Calculations with PBE0 in VASP 6.6.1 provide the band gaps of the 15 crystals that contain arsenic gathered in the table below. All structures had first been relaxed with PBE, and the present calculations were carried out on these relaxed structures. The mean atomic mass in the table is not a result of the calculations but follows directly from the chemical formula.

| crystal | structure | mean atomic mass (u) | band gap (eV) |
|---|---|---|---|
| In3AsP2 | I-4m2 | 80.2 | 1.4 |
| K5Sr2As3 | I4/mmm | 59.5 | 1.4 |
| AlGa4SbAs4 | Imm2 | 72.7 | 1.4 |
| NaSc3HgSb2As2 | Cmm2 | 83.5 | 1.5 |
| GaAs | wurtzite | 72.3 | 1.7 |
| In4AsP3 | Cc | 78.4 | 1.7 |
| Al2SbAs | R3m | 62.7 | 1.7 |
| Al3Ga3Sb2As4 | Cm | 69.4 | 1.9 |
| BaGa2As2 | P2_1/c | 85.3 | 2.4 |
| Al4As3P | Amm2 | 45.5 | 2.7 |
| Al4As3P | Pmm2 | 45.5 | 2.7 |
| Al5As3P2 | R3m | 42.2 | 2.8 |
| PbAs2O6 | P-31m | 50.3 | 4.1 |
| SbAsO4 | Pnna | 43.4 | 4.2 |
| TaAsO4 | Pnna | 53.3 | 5.0 |

The mean atomic mass and the band gap tend to run in opposite directions: where the mean atomic mass is higher, the band gap is mostly smaller. The tendency does not hold everywhere. Compared with K5Sr2As3, BaGa2As2 has the higher mean atomic mass (85.3 u against 59.5 u) but a band gap that is larger, 2.4 eV against 1.4 eV. The 3 crystals that contain oxygen have a mean band gap of 4.4 eV, whereas the others average 1.9 eV.